The table below lists the elastic constant C11, maximum zone-centre phonon frequency without LO shift and elastic constant C44 of 13 crystals of space group P4mm that contain carbon, all calculated with PET-MAD-S 1.6 in UPET.

| crystal | C11 (GPa) | max. phonon at Γ, no LO shift (cm⁻¹) | C44 (GPa) |
|---|---|---|---|
| Nb2W2CN | 404.5 | 638.71 | 125.6 |
| LaB5C | 377.9 | 1183.46 | 86.7 |
| Zr3Nb3C2N4 | 375.5 | 606.78 | 89.7 |
| Nb2Si2CN | 349.6 | 672.53 | 64.9 |
| Zr2Nb2CN | 270.0 | 538.50 | 81.4 |
| Na2Mg2CS | 120.0 | 522.87 | 14.3 |
| RbTi2PC | 106.0 | 530.57 | 6.0 |
| CsTi2PC | 101.2 | 524.99 | 0.8 |
| BaPd2TeC | 95.3 | 349.00 | 23.4 |
| CsY2AsC | 69.9 | 356.73 | 7.0 |
| NaSr2CBr | 62.9 | 337.40 | 6.2 |
| BaPd2CS | 48.2 | 408.55 | 14.1 |
| BaPd2SeC | 38.9 | 369.61 | 15.4 |

Compare the elastic constant C11 with the maximum zone-centre phonon frequency without LO shift: where one is higher, the other is usually higher too. The tendency does not hold for BaPd2TeC and BaPd2CS. The elastic constant C11 of BaPd2TeC is higher, 95.3 GPa against 48.2 GPa, but its maximum zone-centre phonon frequency without LO shift, 349.00 cm⁻¹, is lower than that of BaPd2CS, 408.55 cm⁻¹. Averaged over the 3 crystals that contain barium, the maximum zone-centre phonon frequency without LO shift is 375.72 cm⁻¹. For the remaining crystals the average is 591.25 cm⁻¹. Of the crystals in the table, LaB5C has the highest maximum zone-centre phonon frequency without LO shift, 1183.46 cm⁻¹, and NaSr2CBr has the lowest, 337.40 cm⁻¹. Keep in mind that these calculations say nothing about whether every one of these crystals can actually be made. Some are known only from calculations.